**Volume per atom and density of crystals of space group Pmma from calculation**

For 8 crystals of space group Pmma, the volume per atom and density given below were calculated with PBE using Quantum ESPRESSO 7.5. The formula alone fixes the mean atomic mass, so this column is not a calculated result.

\begin{tabular}{lrrr}
\hline
crystal & volume per atom (Å³) & density (g/cm³) & mean atomic mass (u) \\
\hline
Si5Ge & 20.907 & 2.82 & 35.5 \\
InAg3O2 & 19.995 & 6.51 & 78.4 \\
Pt2SiGe & 15.580 & 13.08 & 122.7 \\
TiTaRu2 & 15.284 & 11.71 & 107.7 \\
ScVSi2 & 15.249 & 4.14 & 38.0 \\
MgBe & 14.832 & 1.87 & 16.7 \\
TiRu2W & 14.790 & 12.18 & 108.5 \\
Ni2CuGe2 & 13.311 & 8.14 & 65.2 \\
\hline
\end{tabular}

Sorting the crystals by volume per atom gives no clear pattern in their density. Mean atomic mass in u, divided by volume per atom in Å³ and multiplied by 1.6605, gives the density in g/cm³. TiTaRu2 and ScVSi2 show that a similar volume per atom need not mean a similar density. The volumes per atom are 15.284 Å³ and 15.249 Å³, the densities 11.71 g/cm³ and 4.14 g/cm³. Among these crystals, Ni2CuGe2 has the smallest volume per atom, 13.311 Å³, while that of Si5Ge is largest, 20.907 Å³.

With PBE, calculated volumes are usually slightly too large, and the densities correspondingly slightly too low.